Volume per atom, formation energy and net spin moment per atom outside the frozen 4f shells for a set of crystals of three elements

This table holds 11 crystals of three elements. Each row gives the volume per atom, formation energy and net spin moment per atom outside the frozen 4f shells, calculated with PBE in VASP.

```
crystal    structure  volume per atom (Å³)  formation energy (eV/atom)  net moment per atom, without frozen 4f (μB)
NdNi2C2         Fddd                  12.1                       0.037                                          0.0
Ho4Mn7Sn6      Im-3m                  20.3                      -0.193                                          0.8
Er2Co12P7        P-6                  11.9                      -0.820                                          0.2
NdCo4C        P6/mmm                  12.5                      -0.083                                          0.5
Sm2Co2Ge        Fdd2                  19.1                      -0.379                                          0.0
Ho2Ga9Co3       Cmcm                  15.8                      -0.478                                          0.0
TbAl2Ni9    I4_1/amd                  12.7                      -0.391                                          0.0
ErFe9Ge2    I4_1/amd                  13.3                      -0.119                                          1.6
Dy4CdNi        F-43m                  25.4                      -0.312                                          0.0
Dy2Ni2Si        Fdd2                  17.9                      -0.651                                          0.0
DyGa6Fe6        Immm                  14.2                      -0.314                                          0.8
```

Er2Co12P7 shows the smallest volume per atom, 11.9 Å³. Dy4CdNi shows the largest, 25.4 Å³. The net spin moment per atom outside the frozen 4f shells neither rises nor falls in any clear way with the volume per atom here. The mean volume per atom is 19.2 Å³ for the 3 crystals that contain dysprosium and 14.7 Å³ for all others.